For 10 crystals of space group P-43m, we calculated the mean nearest-neighbour distance, band gap, bulk modulus and density with PBE+D3(BJ) in CP2K, and the results are gathered in the table below.

<table>
<tr><th>crystal</th><th>mean nearest-neighbour distance (Å)</th><th>band gap (eV)</th><th>bulk modulus (GPa)</th><th>density (g/cm³)</th></tr>
<tr><td>Al4PN3</td><td>1.9888</td><td>0.00</td><td>152.4</td><td>2.992</td></tr>
<tr><td>In4PN3</td><td>2.2534</td><td>0.00</td><td>103.7</td><td>6.079</td></tr>
<tr><td>In4AsP3</td><td>2.5763</td><td>0.29</td><td>62.4</td><td>4.905</td></tr>
<tr><td>Ga4SbAs3</td><td>2.5080</td><td>0.00</td><td>60.8</td><td>5.273</td></tr>
<tr><td>Al4Sb3As</td><td>2.5644</td><td>0.79</td><td>57.3</td><td>4.132</td></tr>
<tr><td>In4SbP3</td><td>2.6097</td><td>0.00</td><td>56.7</td><td>5.002</td></tr>
<tr><td>In4As3P</td><td>2.6098</td><td>0.00</td><td>56.2</td><td>5.282</td></tr>
<tr><td>Zn4Te3Se</td><td>2.5592</td><td>1.05</td><td>51.8</td><td>5.548</td></tr>
<tr><td>Cd4TeSe3</td><td>2.6901</td><td>0.48</td><td>46.4</td><td>5.549</td></tr>
<tr><td>Cd4Te3Se</td><td>2.7427</td><td>0.59</td><td>41.6</td><td>5.641</td></tr>
</table>

There is a general tendency for the bulk modulus to be lower in crystals whose mean nearest-neighbour distance is larger. An exception appears with In4AsP3 and Zn4Te3Se. The bulk modulus of In4AsP3 is higher (62.4 GPa, against 51.8 GPa for Zn4Te3Se), even though In4AsP3 has the larger mean nearest-neighbour distance (2.5763 Å, against 2.5592 Å). The 5 crystals that contain phosphorus have a mean bulk modulus of 86.3 GPa, while the others have a mean of 51.6 GPa. For the bulk modulus, the two extremes are Al4PN3, at 152.4 GPa, and Cd4Te3Se, at 41.6 GPa.